### Crystals of space group P2/m: Poisson's ratio, transverse speed of sound and maximum zone-centre phonon frequency without LO shift

Here the Poisson's ratio, transverse speed of sound and maximum zone-centre phonon frequency without LO shift of 18 crystals of space group P2/m are shown. Each value was calculated in SevenNet 0.13.0, with SevenNet-l3i5 as the method.

| crystal | Poisson's ratio | transverse speed of sound (km/s) | max. phonon at Γ, no LO shift (cm⁻¹) |
|---|---|---|---|
| Y3Sc2AlN6 | 0.25 | 4.45 | 616 |
| Sc2AlGa3N6 | 0.31 | 4.15 | 695 |
| Sc2AlInN4 | 0.30 | 3.96 | 676 |
| Mn2CoNi | 0.28 | 3.87 | 385 |
| ScGaSnO5 | 0.31 | 3.47 | 719 |
| LuYF6 | 0.29 | 2.83 | 460 |
| LuScF6 | 0.31 | 2.81 | 481 |
| FeCo2Ni | 0.31 | 2.81 | 281 |
| CoNi2Pd | 0.34 | 2.81 | 299 |
| FeCo2Pd | 0.34 | 2.79 | 270 |
| HfTiTa2N4 | 0.36 | 2.65 | 536 |
| FeCo2Pt | 0.34 | 2.53 | 254 |
| CoNi2WSi8 | 0.41 | 2.19 | 401 |
| NbMo3 | 0.41 | 2.17 | 231 |
| TaNbMo2 | 0.41 | 1.98 | 222 |
| Sn6Se5S | 0.31 | 1.93 | 176 |
| SrNb2C2 | 0.40 | 1.92 | 588 |
| ZrCrAgTe4 | 0.35 | 1.31 | 204 |

A higher transverse speed of sound mostly goes with a higher maximum zone-centre phonon frequency without LO shift in this table, but not in every case. An exception to this tendency is formed by FeCo2Ni and SrNb2C2. The transverse speed of sound of FeCo2Ni is higher (2.81 km/s against 1.92 km/s), yet its maximum zone-centre phonon frequency without LO shift (281 cm⁻¹) is lower than that of SrNb2C2 (588 cm⁻¹).

When the mean maximum zone-centre phonon frequency without LO shift is taken separately, 637 cm⁻¹ is obtained for the 5 crystals that contain scandium and 331 cm⁻¹ for the others. The maximum zone-centre phonon frequency without LO shift ranges from 176 cm⁻¹ for Sn6Se5S to 719 cm⁻¹ for ScGaSnO5.